The 17 crystals that contain nitrogen considered here were each calculated with LDA, using VASP, and their volume per atom and formation energy are collected in the table.

```
crystal,structure,volume per atom (Å³),formation energy (eV/atom)
AlBAsN,P3m1,13.46,-0.438
Lu2TaN3O,Immm,12.80,-1.937
Ta2N,I4_1/amd,12.79,-1.113
Al5InPN5,P3m1,12.32,-1.284
Ta2Nb2AsN3,C2,12.23,-0.939
Y3Sc5N8,Cmm2,12.09,-2.180
Nb8C3N3,C222,11.85,-0.984
Zr2HfCN2,I4/mmm,11.76,-1.834
CaSiN2,I-42d,11.61,-1.604
YSc7N8,Cmmm,11.31,-2.266
Hf5CN4,R-3m,11.31,-1.999
Al2GaN3,P3m1,10.54,-1.428
Mn6GaPdN2,Fm-3m,10.06,-0.424
Nb4VN5,R-3m,9.94,-1.402
Ti3Nb3C2N4,P3m1,9.94,-1.497
ScAlN2,Imma,9.63,-1.847
LiZnN,half-Heusler,9.19,-0.525
```

Of all entries, Mn6GaPdN2 has the highest formation energy and YSc7N8 the lowest formation energy, at −0.424 eV/atom and −2.266 eV/atom respectively. For the crystals listed, volume per atom and formation energy appear to be unrelated, at least in any clear way. Averaged over the 3 crystals that contain scandium, the formation energy is −2.098 eV/atom. The remaining crystals average −1.243 eV/atom. Although Ta2Nb2AsN3 and Y3Sc5N8 are close in volume per atom, at 12.23 Å³ and 12.09 Å³, their formation energy differs markedly, being −0.939 eV/atom and −2.180 eV/atom respectively.

With LDA, volumes are usually somewhat smaller than measured, which makes the densities slightly too high. It should be kept in mind that such calculations do not show whether every one of these crystals can be synthesised. Some are known only on paper.